Data for crystals that contain mercury: band gaps

I used VASP with mTASK to calculate the band gaps of 8 crystals that contain mercury. The table collects the results. The crystal structures come from an earlier relaxation with HSE06. Unlike the other columns, the mean atomic mass comes from the formula, not from the calculations.

```
crystal             band gap (eV)  mean atomic mass (u)
AlAgHg2Te4 (I-42m)           0.94                 130.8
AlAuHg2S4 (I-42m)            0.98                  94.2
Mg2Hg3Te5 (I-4m2)            1.17                 128.8
Cd4HgTe4Se (Imm2)            1.26                 124.0
AlCdAgHgTe4 (I-4)            1.53                 119.8
AlAgHg2S4 (I-42m)            1.61                  83.0
Mg2CdHg2Te5 (C222)           1.64                 120.0
NaAlHg2S4 (I-42m)            2.18                  72.4
```

In most pairs of crystals, the one with the larger band gap has the lower mean atomic mass. The tendency does not hold for Cd4HgTe4Se and AlAuHg2S4. The band gap of Cd4HgTe4Se is larger (1.26 eV against 0.98 eV), but its mean atomic mass (124.0 u) is higher than that of AlAuHg2S4 (94.2 u).

These results say nothing about whether each crystal can be made. Some of the crystals have so far been described only on paper.